The table below lists the densities of states near the Fermi level of 9 crystals of three elements, calculated with PBEsol in Elk 10.4.9. Unlike the other columns, the mean atomic mass comes from the chemical formula, not from the calculations.

```
crystal      structure  DOS within 0.2 eV of the Fermi level (states/eV per atom)  mean atomic mass (u)
AgHgN            P-6m2                                                       0.12                   107
Al4Ni3Pd        P4/mmm                                                       0.39                    49
Lu3AlN           Pm-3m                                                       0.37                   113
Li2CdPd        Heusler                                                       0.32                    58
TaWAs2            Pmm2                                                       0.41                   129
MgAgSn    half-Heusler                                                       0.35                    84
LaRh2Si2        I4/mmm                                                       0.52                    80
Cu2AgPt         P4/mmm                                                       0.29                   108
LaRu2Ge2        I4/mmm                                                       0.46                    97
```

Start with the extremes: the density of states near the Fermi level is highest for LaRh2Si2, at 0.52 states/eV per atom, and lowest for AgHgN, at 0.12 states/eV per atom. Compare the mean atomic mass and density of states near the Fermi level columns: no clear pattern links them. Averaged over the 3 crystals that contain silver, the density of states near the Fermi level is 0.25 states/eV per atom. The remaining crystals average 0.41 states/eV per atom. For AgHgN the mean atomic mass is 107 u and the density of states near the Fermi level 0.12 states/eV per atom. For Cu2AgPt these are 108 u and 0.29 states/eV per atom: nearly the same mean atomic mass, clearly different density of states near the Fermi level.